## Calculated distance to the site's neighbours and change in volume per atom of point defects in crystals that contain nitrogen

This table lists the distance to the site's neighbours and change in volume per atom of 8 point defects in crystals that contain nitrogen. All values were calculated with PET-OMat-S in UPET.

```
crystal    crystal structure                                             defect  mean distance to neighbours (Å)  change in volume (%)
BaN2                    C2/c                                             25% Zr                           2.5809                -12.97
WMoN2                   Pmm2                         Nb-doped, cell of 32 atoms                           2.2239                  0.44
ZrAlN2                 P-3m1                                            5.56% C                           2.2101                  0.90
InN                 wurtzite                                           5.56% Pb                           2.2424                  1.08
LuSc3N4                 R-3m                         Cd-doped, cell of 32 atoms                           2.4005                  1.12
YGa3In2N6               P3m1                                            16.7% C                           2.1484                  1.26
AlN                   Cmc2_1  12.5% Cd, +3% biaxial strain in the (10-10) plane                           2.1654                  2.99
B3PN2                 Cmc2_1                                           16.7% Si                           1.8976                  8.29
```

Now compare change in volume per atom and distance to the site's neighbours. Crystals with a larger change in volume per atom mostly have a smaller distance to the site's neighbours. This is a tendency, not a strict rule. The trend does not hold for every pair. Compare Cd-doped LuSc3N4 with Nb-doped WMoN2. The change in volume per atom of Cd-doped LuSc3N4 is 1.12 %, that of Nb-doped WMoN2 is 0.44 %. But the distance to the site's neighbours of Cd-doped LuSc3N4 is larger, at 2.4005 Å against 2.2239 Å. Start with the extremes. BaN2 with 25% Zr has the largest distance to the site's neighbours in the table, at 2.5809 Å. B3PN2 with 16.7% Si has the smallest, at 1.8976 Å.